## Effective hole mass and minimum direct gap across crystals of space group I-4m2

Below you'll find effective hole mass and minimum direct gap for 6 crystals of space group I-4m2. These are calculated values (LDA, run in GPAW). The atomic positions and cells were relaxed with r2SCAN first, and the calculations here were run on those structures. The values for mean atomic mass follow from the formula alone and weren't calculated.

| crystal | hole mass (mₑ) | minimum direct gap (eV) | mean atomic mass (u) |
|---|---|---|---|
| AlIn2As2P | 0.08 | 0.434 | 72.91 |
| Al3Sb2As | 0.17 | 0.854 | 66.56 |
| Al3SbAs2 | 0.19 | 1.044 | 58.76 |
| ZrBN2Cl | 1.07 | 2.745 | 33.10 |
| ScNbSi2O8 | 2.38 | 3.041 | 26.84 |
| AlB2PN2 | 0.39 | 1.321 | 17.93 |

The order by effective hole mass matches the order by minimum direct gap exactly for every crystal in the table. At the top end for effective hole mass is ScNbSi2O8 with 2.38 mₑ. At the bottom is AlIn2As2P with 0.08 mₑ.